## Table: substitution energy and maximum gap near the Fermi level for point defects in crystals that contain zirconium

We calculate substitution energy and maximum gap near the Fermi level for 13 point defects in crystals that contain zirconium with r2SCAN+D3(BJ), using the unnamed code, and list them below.

| crystal | crystal structure | defect | substitution energy (eV) | max. gap near the Fermi level (eV) |
|---|---|---|---|---|
| Sr2ZrHfO6 | I4/m | F-doped, cell of 30 atoms | 1.616 | 4.53 |
| Ba2ZrO4 | I4/mmm | Cs-doped, cell of 35 atoms | 4.819 | 3.62 |
| ZrO2 | P4_2/nmc | Pt-doped, cell of 48 atoms | 10.680 | 2.71 |
| ZrI2Cl2 | P2/c | Br-doped, cell of 30 atoms | 0.435 | 2.39 |
| ZrZnN2 | P3m1 | P-doped, cell of 36 atoms | 1.335 | 2.14 |
| Ba2ZrTiO6 | Fm-3m | N-doped, cell of 40 atoms | 5.670 | 1.81 |
| ZrSO | P4/nmm | Sc-doped, cell of 24 atoms | 1.154 | 1.34 |
| ZrHf2S6 | P-3m1 | Cl-doped, cell of 36 atoms | -0.205 | 1.13 |
| ZrSeS | C2/m | Br-doped, cell of 36 atoms | 0.147 | 1.01 |
| ZrPdSn | half-Heusler | In-doped, cell of 24 atoms | 1.006 | 0.56 |
| Zr2Hf3Se10 | P-3m1 | Te-doped, cell of 45 atoms | 0.909 | 0.44 |
| ZrGeTe4 | Cmc2_1 | Sb-doped, cell of 36 atoms | 0.951 | 0.37 |
| ZrTiSe2S2 | P3m1 | Br-doped, cell of 24 atoms | -0.196 | 0.30 |

- The maximum gap near the Fermi level is largest for F-doped Sr2ZrHfO6, at 4.53 eV, and smallest for Br-doped ZrTiSe2S2, at 0.30 eV.
- A larger maximum gap near the Fermi level mostly goes with a higher substitution energy.
- Exceptions exist, among them Cl-doped ZrHf2S6 and Sb-doped ZrGeTe4. The maximum gap near the Fermi level of Cl-doped ZrHf2S6 is larger (1.13 eV versus 0.37 eV), while its substitution energy is lower (-0.205 eV versus 0.951 eV).
- Crystals that contain oxygen (5 in the table) average 2.80 eV in maximum gap near the Fermi level, against 1.04 eV for the others.

Each defect is neutral. Atoms removed or added are exchanged with the pure elements.